Results for crystals that contain lead: shear modulus and effective electron mass

For 18 crystals that contain lead we calculated shear modulus and effective electron mass with r2SCAN, using VASP, and collected the results in the table. Whether all of these crystals can be made is not something these calculations tell us, and some are known only on paper.

```
crystal           structure  shear modulus (GPa)  electron mass (mₑ)
CsPbI3                 Pnma                  6.3                0.54
CsPbI3               P4/mbm                  6.9                0.20
RbPbBr3    cubic perovskite                  8.8                0.22
CsPbBr3    cubic perovskite                  9.2                0.22
KPb2PCl2              P-6m2                 15.9                0.57
CdPb2Te3              P-3m1                 18.1                0.18
Pb3TeSeS               P3m1                 28.4                0.16
CaPb3F8               Pm-3m                 28.5                1.90
MgSnPbSe3              P3m1                 29.3                0.26
Mg2SiPbP4               I-4                 31.0                0.36
Ca3PbF8               Pm-3m                 37.5                1.10
PbSb2O6               P-31m                 48.5                0.41
PbSbAsO6               P312                 53.7                0.38
PbAs2O6               P-31m                 62.7                0.37
Ba2TiPbO6              P4mm                 78.0                0.41
Ba2TiPbO6             Fm-3m                 89.1                0.37
Si2SnPbO8              Cmmm                116.9                0.25
SrGe2PbO6             Fm-3m                127.7                0.17
```

No crystal here exceeds the shear modulus of SrGe2PbO6, which is 127.7 GPa, and none falls below that of CsPbI3 (Pnma), which is 6.3 GPa. Knowing the effective electron mass of a crystal in this table tells little about its shear modulus.